# Calculated longitudinal speed of sound, elastic constant C13 and minimum optical phonon frequency of crystals that contain sulfur

The following table summarizes the longitudinal speed of sound, elastic constant C13 and minimum optical phonon frequency calculated for 8 crystals that contain sulfur, where every calculation used vdW-DF-cx in SIESTA.

| crystal | structure | longitudinal speed of sound (km/s) | C13 (GPa) | min. optical phonon at Γ (cm⁻¹) |
|---|---|---|---|---|
| CdHgSeS | P3m1 | 3.480 | 48.6 | 25.74 |
| Sc2GaInS6 | R3 | 5.663 | 60.8 | 71.31 |
| MgZn4Se2S3 | R3m | 4.804 | 37.5 | 25.97 |
| Cd2HgSeS2 | P3m1 | 3.508 | 41.2 | 21.31 |
| MgHgS2 | R3m | 3.909 | 42.1 | 46.22 |
| GePbSeS | R3m | 3.957 | 43.4 | 62.51 |
| CdSn2Se2S | P3m1 | 4.030 | 49.3 | 61.71 |
| ZnPbSeS | R3m | 3.838 | 55.1 | 59.40 |

The elastic constant C13 and the minimum optical phonon frequency tend to increase together, so that crystals whose elastic constant C13 is higher mostly show a higher minimum optical phonon frequency. This trend does not hold for every pair, however. Of CdHgSeS and MgHgS2, CdHgSeS has the higher elastic constant C13 (48.6 GPa against 42.1 GPa), yet its minimum optical phonon frequency (25.74 cm⁻¹) is lower than that of MgHgS2 (46.22 cm⁻¹).

A similar elastic constant C13, 48.6 GPa for CdHgSeS and 49.3 GPa for CdSn2Se2S, does not imply a similar minimum optical phonon frequency: the values are 25.74 cm⁻¹ and 61.71 cm⁻¹. The elastic constant C13 ranges from 37.5 GPa for MgZn4Se2S3 to 60.8 GPa for Sc2GaInS6.